**Table of mean nearest-neighbour distance, effective electron mass and minimum direct gap for crystals of space group I4/mmm**

The table lists 8 crystals of space group I4/mmm. For each, it gives the mean nearest-neighbour distance, effective electron mass and minimum direct gap. All values were calculated with PBE in SIESTA.

| crystal | mean nearest-neighbour distance (Å) | electron mass (mₑ) | minimum direct gap (eV) |
|---|---|---|---|
| Y2Ga3N5 | 2.0749 | 0.252 | 0.54 |
| BaCu2S2 | 2.5986 | 0.257 | 0.59 |
| K4I2O | 2.9148 | 0.333 | 1.31 |
| Li2PdH4 | 1.8196 | 0.353 | 2.04 |
| Li2PtH4 | 1.8238 | 0.369 | 2.20 |
| Li2NiH4 | 1.6950 | 0.418 | 0.70 |
| Na3AuCl4 | 2.8367 | 0.426 | 2.10 |
| CsBrF | 2.5992 | 1.504 | 2.47 |

Compare the minimum direct gap with the effective electron mass. Crystals with a larger minimum direct gap mostly have a larger effective electron mass too. This is a tendency, not a rule. Not every pair fits. Li2PdH4 has the larger minimum direct gap, 2.04 eV compared with 0.70 eV for Li2NiH4. Its effective electron mass, 0.353 mₑ, is smaller than the 0.418 mₑ of Li2NiH4. Here the minimum direct gap grows steadily: Li2NiH4 0.70 eV, Li2PdH4 2.04 eV, Li2PtH4 2.20 eV. The only change is one element, going down its group.